# Crystals of three elements: reflectance at 589 nm, extinction coefficient at 193 nm and refractive index at 193 nm

We compute the reflectance at 589 nm, extinction coefficient at 193 nm and refractive index at 193 nm of 7 crystals of three elements with rMS-RPBEl, using VASP, and collect the results in the table.

| crystal | reflectance at 589 nm (%) | extinction coefficient at 193 nm | refractive index at 193 nm |
|---|---|---|---|
| SiSnAs2 (I-42d) | 58.21 | 2.27 | 0.953 |
| FeRuSi4 (Pmma) | 42.49 | 3.09 | 2.534 |
| Lu3ScSb4 (Pm-3m) | 44.51 | 2.08 | 1.493 |
| CdSiAs2 (I-42d) | 43.47 | 2.39 | 1.332 |
| NbCo2Ag (Pm-3m) | 60.37 | 2.16 | 1.147 |
| NbCo2Ag (Heusler) | 55.01 | 1.78 | 1.087 |
| FeRuSi4 (P4/mmm) | 43.05 | 2.99 | 2.529 |

- A higher refractive index at 193 nm tends to go with a lower reflectance at 589 nm in this set.
- Lu3ScSb4 and CdSiAs2 run against this tendency: Lu3ScSb4 has the higher refractive index at 193 nm of the two (1.493 against 1.332), yet its reflectance at 589 nm, 44.51 %, is higher than that of CdSiAs2, 43.47 %.
- Of all entries, NbCo2Ag (Pm-3m) has the highest reflectance at 589 nm, at 60.37 %, and FeRuSi4 (Pmma) has the lowest, at 42.49 %.